Given: the electron affinity, ionisation energy and band gap of 17 single layers that contain tellurium, as calculated with HSEsol in VASP 6.6.1. Structures: relaxed with PBE before the calculations reported here.

| crystal | electron affinity (eV) | ionisation energy (eV) | band gap (eV) |
|---|---|---|---|
| BiSb3Te2Se2S2 | 4.88 | 6.211 | 1.3 |
| Sn4Te3Se | 3.44 | 4.583 | 1.1 |
| Sc2Sb2Te3SeS2 | 4.50 | 5.695 | 1.2 |
| WMoTe2Se2 | 3.66 | 5.342 | 1.7 |
| Sc2GeTe4 | 4.27 | 5.775 | 1.5 |
| Sc2Te2Se | 4.44 | 5.850 | 1.4 |
| Sc2Te3 | 4.55 | 5.840 | 1.3 |
| FePTe3 | 4.70 | 5.824 | 1.1 |
| Hf3TeS5 | 4.82 | 5.518 | 0.7 |
| WMoTe4 | 3.69 | 5.189 | 1.5 |
| ScSb3Te6 | 4.40 | 5.553 | 1.2 |
| MnBiSbTe4 | 4.05 | 5.091 | 1.0 |
| Sc3SbTe6 | 4.88 | 5.968 | 1.1 |
| Sb2Te2S | 4.34 | 5.375 | 1.0 |
| WMoTe2S2 | 3.63 | 5.370 | 1.7 |
| BiSb3Te2Se4 | 4.84 | 6.043 | 1.2 |
| Ge4Te3Se | 3.38 | 4.648 | 1.3 |

Crystals with a higher ionisation energy mostly have a larger electron affinity. Compare Sc2Te2Se and Hf3TeS5: Sc2Te2Se has the higher ionisation energy (5.850 eV, 5.518 eV), but the smaller electron affinity (4.44 eV, 4.82 eV). The highest ionisation energy belongs to BiSb3Te2Se2S2, at 6.211 eV, and the lowest ionisation energy to Sn4Te3Se, at 4.583 eV.